Data set on crystals of space group Cmmm: bulk modulus, Young's modulus, Debye temperature and volume per atom

In the table, 13 crystals of space group Cmmm are listed together with their bulk modulus, Young's modulus, Debye temperature and volume per atom, obtained from EAM calculations performed in LAMMPS 22 Jul 2025.

| crystal | bulk modulus (GPa) | Young's modulus (GPa) | elastic Debye temperature (K) | volume per atom (Å³) |
|---|---|---|---|---|
| AuPd3 | 182.2 | 115 | 232 | 15.28 |
| AgPd3 | 171.7 | 120 | 261 | 15.17 |
| NiAg3 | 117.3 | 109 | 268 | 15.86 |
| Fe2NiPt | 171.9 | 135 | 289 | 11.80 |
| CoAg | 139.4 | 117 | 291 | 14.30 |
| Ni2PdPt | 198.4 | 154 | 292 | 12.75 |
| CuPd3 | 179.4 | 137 | 292 | 14.15 |
| ZrTaMo | 181.5 | 176 | 308 | 18.33 |
| Co2PdPt | 223.2 | 181 | 317 | 12.95 |
| Ti3TaW4 | 188.6 | 216 | 327 | 16.76 |
| CoNiPd2 | 173.7 | 153 | 330 | 13.16 |
| FeCo2Ni | 162.4 | 153 | 384 | 11.16 |
| Fe4Co3Pd | 185.7 | 177 | 399 | 11.76 |

The Debye temperatures range from 232 K for AuPd3 to 399 K for Fe4Co3Pd. A broad positive relation between Debye temperature and Young's modulus is observed: a higher Debye temperature mostly goes with a higher Young's modulus. Compare FeCo2Ni and Co2PdPt: the Debye temperature is higher for FeCo2Ni (384 K against 317 K), whereas the Young's modulus of FeCo2Ni is lower (153 GPa against 181 GPa). This does not follow the tendency. In CuPd3 292 K, AgPd3 261 K, AuPd3 232 K, where one element is exchanged for successive members of the same group, the Debye temperature drops from each compound to the next.